The table gives the density and lattice parameter c calculated for 6 crystals of space group P4_2/nmc that contain oxygen. The calculations were performed with SevenNet at the SevenNet-0 level.

```
crystal  density (g/cm³)  c (Å)
Ca4OF6             2.934  5.532
Mg4OF6             3.198  4.969
TiO2               4.362  5.296
ZrO2               5.804  5.311
SnO2               6.949  5.532
HfO2              10.329  5.244
```

Within this set, the density and the lattice parameter c appear to be unrelated. Down the group, the density increases monotonically: TiO2 4.362 g/cm³, ZrO2 5.804 g/cm³, HfO2 10.329 g/cm³.